## Point defects in crystals that contain silicon: gap between filled and empty levels and maximum atomic spin moment

Each row holds one of 7 point defects in crystals that contain silicon, together with its gap between filled and empty levels and maximum atomic spin moment. The values come from PBEsol calculations run in CP2K. Before these calculations, the crystal structures had been relaxed with PBE.

\begin{tabular}{lrrrr}
\hline
crystal & crystal structure & defect & gap between filled and empty levels (eV) & max. spin moment of an atom (μB) \\
\hline
Si2N2O & Cmc2\_1 & N vacancy, cell of 39 atoms & 0.703 & 0.4 \\
HfSiO4 & F-43m & B-doped, cell of 24 atoms & 0.000 & 0.2 \\
Cr2SiO4 & Fddd & Ge-doped, cell of 28 atoms & 1.549 & 3.6 \\
TiSi2O6 & C222 & In-doped, cell of 36 atoms & 0.000 & 0.1 \\
SnSiO4 & Cmmm & Cr-doped, cell of 24 atoms & 0.105 & 2.2 \\
MgSiN2 & Pna2\_1 & Mg vacancy, cell of 31 atoms & 0.000 & 0.5 \\
Si3N4 & P31c & C-doped, cell of 28 atoms & 0.563 & 0.8 \\
\hline
\end{tabular}

A larger maximum atomic spin moment usually goes with a larger gap between filled and empty levels in this table, with some exceptions. One exception is Cr-doped SnSiO4: its maximum atomic spin moment is larger than that of the N vacancy in Si2N2O (2.2 μB against 0.4 μB), yet its gap between filled and empty levels is smaller, at 0.105 eV against 0.703 eV.